The table lists the volume per atom, formation energy and maximum zone-centre phonon frequency without LO shift of 14 crystals that contain rhenium, calculated with PBEsol in the unnamed code.

| crystal | structure | volume per atom (Å³) | formation energy (eV/atom) | max. phonon at Γ, no LO shift (cm⁻¹) |
|---|---|---|---|---|
| La2ReO5 | P4/n | 14.3 | -2.8681 | 749 |
| SrReF6 | R-3m | 13.5 | -2.7325 | 633 |
| CaReF6 | R-3m | 12.6 | -2.6375 | 643 |
| ReO3 | ReO3 type | 13.1 | -1.7255 | 716 |
| Sr2VReS6 | Fm-3m | 20.1 | -1.0333 | 484 |
| TaReMoP3 | P-6 | 14.4 | -0.6960 | 433 |
| VReSi4 | C2/m | 12.6 | -0.5440 | 470 |
| CsRe2P2 | I4/mmm | 21.8 | -0.2454 | 399 |
| Ta2Re3 | R-3m | 15.7 | -0.1718 | 200 |
| ZrNb2Re | P2/m | 17.4 | -0.0746 | 227 |
| ReGe2 | I4/mmm | 14.7 | 0.1325 | 258 |
| OsRe3 | Pm-3n | 14.6 | 0.2209 | 259 |
| GaRe3 | Pm-3n | 14.5 | 0.2623 | 243 |
| InAgPdRe | F-43m | 16.5 | 0.5188 | 164 |

- Crystals with a higher maximum zone-centre phonon frequency without LO shift tend to have a lower formation energy.
- The tendency does not hold for OsRe3 and Ta2Re3. The maximum zone-centre phonon frequency without LO shift of OsRe3, 259 cm⁻¹, is higher than that of Ta2Re3, 200 cm⁻¹, but its formation energy, 0.2209 eV/atom, is higher than the -0.1718 eV/atom of Ta2Re3.
- InAgPdRe has the highest formation energy in the table (0.5188 eV/atom). The lowest formation energy is found for La2ReO5 (-2.8681 eV/atom).